The table lists the density of states near the Fermi level and work function of 9 films that contain copper. All values were calculated with PBE in GPAW.

```
crystal            crystal structure                    film  DOS within 0.2 eV of the Fermi level (states/eV per atom)  work function (eV)
AlCu(100)                       C2/m                  18.9 Å                                                        0.3                 3.9
Al2Cu(001)                      C2/m                   9.0 Å                                                        0.4                 4.1
CoCuSi2(010)                  Pmn2_1                  10.4 Å                                                        0.4                 4.7
Cu2Pt(010)                      Immm                   9.2 Å                                                        0.6                 4.9
Ni2CuSn(100)                    Ama2                   6.5 Å                                                        0.7                 4.6
Al2CoCu(010)                  Pmc2_1                   5.1 Å                                                        0.8                 4.5
ScCu(110)                  CsCl type                  13.8 Å                                                        0.9                 3.5
Al3In2Co5Cu5(100)                  –  7 Å, In at the surface                                                        0.9                 4.3
TiCu(001)                     P4/nmm                   5.9 Å                                                        2.4                 4.1
```

Across these crystals, the density of states near the Fermi level and the work function varied without any clear relation to each other. At the two ends of the range of work function stood Cu2Pt(010) with 4.9 eV and ScCu(110) with 3.5 eV.